Calculated mean nearest-neighbour distance and band gap of films with (001) faces

The table lists the mean nearest-neighbour distance and band gap of 8 films with (001) faces, calculated with r2SCAN+rVV10 in the unnamed code.

| crystal | crystal structure | film | mean nearest-neighbour distance (Å) | band gap (eV) |
|---|---|---|---|---|
| BaMoO4(001) | I4_1/a | 9.5 Å | 1.925 | 4.4 |
| PbS(001) | rock salt | 15.1 Å | 2.830 | 1.0 |
| NiPdSiGe(001) | P2_1/m | 12.0 Å | 2.338 | 0.0 |
| TiO2(001) | I4_1/amd | 12.0 Å | 1.929 | 1.8 |
| YP5(001) | P2_1/m | 10.3 Å | 2.283 | 0.0 |
| ThSb(001) | rock salt | 18.9 Å | 3.129 | 0.0 |
| CdO(001) | P4_2/mnm | 7.2 Å | 2.113 | 0.8 |
| TaInO4(001) | P2/c | 7.8 Å | 1.929 | 3.2 |

ThSb(001) has the largest mean nearest-neighbour distance in the set, 3.129 Å, while BaMoO4(001) has the smallest mean nearest-neighbour distance, 1.925 Å. A larger mean nearest-neighbour distance mostly goes with a smaller band gap in this table.

The tendency does not hold for PbS(001) and YP5(001). Although PbS(001) has a larger mean nearest-neighbour distance, 2.830 Å against 2.283 Å, its band gap of 1.0 eV is larger than the 0.0 eV of YP5(001). With a mean nearest-neighbour distance of 1.925 Å, BaMoO4(001) is close to TiO2(001) at 1.929 Å. The band gap of BaMoO4(001), 4.4 eV, differs clearly from the 1.8 eV of TiO2(001).